The 6 films that contain manganese in the following table are characterised by their mean nearest-neighbour distance and maximum atomic spin moment, each value being the result of a calculation with PBE in Quantum ESPRESSO.

```
crystal        crystal structure                    film  mean nearest-neighbour distance (Å)  max. spin moment of an atom (μB)
Mn3CoB4(001)                   –  8 Å, Co at the surface                                1.918                               1.8
CaMnO3(100)                 Pnma                   8.0 Å                                1.934                               2.3
MnP(001)                    Pnma                   5.9 Å                                2.278                               2.3
Mn3AsP2(001)                   –  9 Å, As at the surface                                2.299                               2.4
MnPBr(100)                Pca2_1                  11.7 Å                                2.306                               3.6
MnGaNiAg(110)               P4mm                   4.0 Å                                2.530                               3.9
```

Comparing the mean nearest-neighbour distance with the maximum atomic spin moment, one finds that the two mostly rise together, a larger mean nearest-neighbour distance going with a larger maximum atomic spin moment in most of the table. With respect to mean nearest-neighbour distance, Mn3AsP2(001) and MnPBr(100) are almost alike, at 2.299 Å and 2.306 Å, yet the maximum atomic spin moment is 2.4 μB for the one and 3.6 μB for the other.